This table contains mean nearest-neighbour distance, bulk modulus and formation energy of 8 crystals that contain antimony, computed at the PET-OMat-S level with UPET.

```
crystal         structure  mean nearest-neighbour distance (Å)  bulk modulus (GPa)  formation energy (eV/atom)
ErY3Ni4Sb4          P-43m                               2.7415                  92                     -0.9030
NiPdBiSb             P3m1                               2.6720                  90                     -0.2367
Ga5InSbAs2P3           Pm                               2.4431                  60                     -0.2883
Cu3SbTe4             Pmm2                               2.6126                  48                     -0.0323
ScIn4SbAs5N          P3m1                               2.5568                  46                     -0.0875
Ga5In3Sb8           I-4m2                               2.7353                  40                     -0.1148
CdSnSb2             I-42d                               2.8639                  38                     -0.0264
InSb          zinc blende                               2.8726                  37                     -0.1126
```

Crystals with a higher formation energy mostly have a lower bulk modulus. Not all crystals follow this pattern. For Cu3SbTe4, the formation energy is -0.0323 eV/atom and thus higher than the -0.1148 eV/atom of Ga5In3Sb8, while the bulk modulus of Cu3SbTe4 (48 GPa) is higher than that of Ga5In3Sb8 (40 GPa). Of the listed crystals, CdSnSb2 has the highest formation energy, at -0.0264 eV/atom, and ErY3Ni4Sb4 the lowest, at -0.9030 eV/atom.